### Films that contain cadmium: ionisation energy, band gap and electron affinity

Calculations with GPAW at the PBE0@PBE level have now been completed for 9 films that contain cadmium, and the table gives their ionisation energy, band gap and electron affinity. As input, the calculations used structures previously relaxed with PBE.

| crystal | crystal structure | film | ionisation energy (eV) | band gap (eV) | electron affinity (eV) |
|---|---|---|---|---|---|
| Cd2TeSe(11-20) | P3m1 | 4.5 Å | 6.626 | 3.6 | 3.03 |
| ZnCdSeS(11-20) | P3m1 | 4.1 Å | 7.240 | 4.2 | 3.07 |
| MgZnCd2Te4(010) | Cm | 6.9 Å | 6.231 | 3.1 | 3.14 |
| CaCd2As2(11-20) | P-3m1 | 4.5 Å | 5.419 | 2.2 | 3.17 |
| CdPbSeS(11-20) | R3m | 6.3 Å | 6.297 | 3.1 | 3.24 |
| Zn2CdSe3(010) | Imm2 | 6.2 Å | 6.793 | 3.2 | 3.55 |
| CdTe(10-10) | wurtzite | 12.1 Å | 6.137 | 2.5 | 3.62 |
| ZnCdSe2(11-20) | P3m1 | 8.4 Å | 6.861 | 3.2 | 3.62 |
| CdF2(111) | fluorite | 9.5 Å | 10.391 | 5.9 | 4.50 |

Ranked by electron affinity, CdF2(111) stands at the top with 4.50 eV and Cd2TeSe(11-20) at the bottom with 3.03 eV. Here, ionisation energy seems unrelated to electron affinity.